The table lists the volumes per atom of 7 crystals of two elements, as calculated with PBE in GPAW 26.7.0. The mean atomic mass is given by the formula of each crystal and does not come from the calculations.

| crystal | mean atomic mass (u) | volume per atom (Å³) |
|---|---|---|
| GaN (wurtzite) | 42 | 12.1 |
| TiNi (CsCl type) | 53 | 13.7 |
| PbO2 (rutile) | 80 | 14.6 |
| NdN (rock salt) | 79 | 16.0 |
| MnBr2 (fluorite) | 72 | 26.0 |
| HgS (zinc blende) | 116 | 27.1 |
| CdTe (zinc blende) | 120 | 36.0 |

Of all crystals listed, CdTe has the largest volume per atom (36.0 Å³), while GaN has the smallest (12.1 Å³). Crystals with a higher mean atomic mass tend to have a larger volume per atom as well. An exception is found in PbO2 and MnBr2: although the mean atomic mass of PbO2 is higher (80 u against 72 u), its volume per atom is smaller than that of MnBr2 (14.6 Å³ against 26.0 Å³). PBE usually gives volumes slightly larger than measured, and hence densities slightly too low.